Calculated electron affinity, ionisation energy and band gap for a set of films with (100) faces

For each of 9 films with (100) faces, we calculated the electron affinity, ionisation energy and band gap with PBEsol, using VASP. The atomic positions and cell shapes had already been relaxed with PBE, not with the method used for these calculations.

\begin{tabular}{lrrrrr}
\hline
crystal & crystal structure & film & electron affinity (eV) & ionisation energy (eV) & band gap (eV) \\
\hline
ZrO2(100) & P4\_2/nmc & 3.6 Å & 2.758 & 6.311 & 3.6 \\
LiBeAs(100) & P4/nmm & 11.3 Å & 3.049 & 4.229 & 1.2 \\
Al4N3F3(100) & C2 & 16.4 Å & 3.228 & 4.801 & 1.6 \\
HfO2(100) & P4\_2/mnm & 9.7 Å & 3.726 & 7.762 & 4.0 \\
B2Te5(100) & I4/m & 8.0 Å & 4.109 & 4.972 & 0.9 \\
Al3B2P5(100) & Imm2 & 3.6 Å & 4.253 & 5.657 & 1.4 \\
TiO2(100) & C2/m & 5.9 Å & 4.619 & 7.895 & 3.3 \\
Al3AsP2(100) & I-4m2 & 9.9 Å & 4.700 & 5.526 & 0.8 \\
HfSnO4(100) & P-42\_1m & 4.8 Å & 5.594 & 7.836 & 2.2 \\
\hline
\end{tabular}

At the two ends of the ionisation energy range stand TiO2(100), at the top with 7.895 eV, and LiBeAs(100), at the bottom with 4.229 eV. In this set, a higher ionisation energy generally comes with a larger band gap, although the relation is not strict. The rule does not hold for every pair. Although TiO2(100) has the higher ionisation energy (7.895 eV, compared with 7.762 eV for HfO2(100)), its band gap of 3.3 eV is smaller than the 4.0 eV of HfO2(100). Likewise, Al3AsP2(100) has a higher ionisation energy than LiBeAs(100) (5.526 eV and 4.229 eV), and yet the band gap is smaller for Al3AsP2(100), with 0.8 eV as opposed to 1.2 eV for LiBeAs(100). If we split the table into crystals that contain oxygen and those that do not, the 4 in the first group have a mean ionisation energy of 7.451 eV and the rest a mean of 5.037 eV.